**Calculated shear modulus, formation energy and lattice parameter b of crystals of space group Pbam that contain oxygen**

The values in the table are not measured but calculated: shear modulus, formation energy and lattice parameter b for 9 crystals of space group Pbam that contain oxygen, obtained with MACE-MPA-0 in MACE.

| crystal | shear modulus (GPa) | formation energy (eV/atom) | b (Å) |
|---|---|---|---|
| Cd2SnO4 | 44 | −1.48 | 10.114 |
| Zn2SnO4 | 57 | −1.64 | 9.752 |
| Zn2SiO4 | 60 | −2.00 | 9.497 |
| HfCd2O4 | 43 | −2.21 | 10.511 |
| Ca2PbO4 | 52 | −2.30 | 9.946 |
| Ba2SnO4 | 36 | −2.35 | 10.589 |
| Ca2GeO4 | 68 | −2.60 | 9.366 |
| Ca2SnO4 | 61 | −2.64 | 9.823 |
| Nb2O5 | 20 | −2.66 | 12.370 |

Of the crystals in the table, Cd2SnO4 has the highest formation energy, −1.48 eV/atom, and Nb2O5 the lowest, −2.66 eV/atom. Comparing the formation energy and the lattice parameter b column, we find no clear trend between them. When one element is replaced by the one below it, the formation energy does not always change the same way (Ca2GeO4 −2.60 eV/atom, Ca2SnO4 −2.64 eV/atom, Ca2PbO4 −2.30 eV/atom).